## Calculated density and Young's modulus of crystals that contain nitrogen

We calculated the density and Young's modulus of 10 crystals that contain nitrogen with PBE, using the unnamed plane-wave code, and collected the results in the table.

```
crystal	structure	density (g/cm³)	Young's modulus (GPa)
Ti4SN4O	Cm	2.9	68.59
Al3GaIn2N6	P3m1	5.1	213.53
YAlInN3	Cm	5.2	139.01
Ti6AlN7	C2/m	5.2	450.35
ScAl2In3N6	P31m	5.3	168.44
Y2AlN3	Immm	5.3	226.10
YAlGa4N6	Cm	5.3	200.53
Zr4CN3	Pm-3m	7.0	387.00
Hf3Ti2N5	C2/m	10.6	393.45
TaNbN2	Pc	11.5	581.97
```

- There is a clear tendency in the table. Crystals whose density is higher usually have a Young's modulus that is higher.
- An exception is ScAl2In3N6: its density is higher than that of Ti6AlN7 (5.3 g/cm³ against 5.2 g/cm³), yet its Young's modulus is lower (168.44 GPa against 450.35 GPa).
- Averaged over the 6 crystals that contain aluminium, the density is 5.2 g/cm³. The remaining crystals average 8.0 g/cm³.
- Al3GaIn2N6 and Ti6AlN7 have nearly the same density (5.1 g/cm³ and 5.2 g/cm³), but their Young's modulus differs clearly: 213.53 GPa against 450.35 GPa.